# Calculated Young's modulus and elastic constant C11 of crystals that contain oxygen

The following table gathers calculated values of the Young's modulus and elastic constant C11 for 13 crystals that contain oxygen. All of them come from PW91 calculations carried out in SIESTA.

```
crystal,structure,Young's modulus (GPa),C11 (GPa)
HfO2,I4_1/amd,117.73,353.5
CaTiO3,cubic perovskite,278.52,349.5
HfPbO3,cubic perovskite,220.41,322.0
PbZrO3,cubic perovskite,200.55,291.9
BaTiO3,cubic perovskite,274.26,290.6
TaInO2,P-6m2,139.10,277.1
Mg2ZnCdO4,P4mm,178.67,254.4
LaO,rock salt,169.93,250.9
LiNbO3,R-3,102.56,208.6
CdO,rock salt,140.14,205.8
SnO,rock salt,89.09,157.6
ZnO,zinc blende,83.10,136.1
MgO,zinc blende,112.71,130.0
```

The elastic constant C11 and the Young's modulus broadly go together: where the elastic constant C11 is higher, the Young's modulus is usually higher as well. The tendency breaks down for HfO2 and BaTiO3: HfO2 has the higher elastic constant C11 of the two (353.5 GPa against 290.6 GPa), yet its Young's modulus (117.73 GPa) is lower than that of BaTiO3 (274.26 GPa). Compare HfO2 and CaTiO3: the elastic constant C11 is 353.5 GPa and 349.5 GPa, nearly identical, whereas the Young's modulus is 117.73 GPa and 278.52 GPa. The Young's modulus spans a range from 83.10 GPa for ZnO to 278.52 GPa for CaTiO3.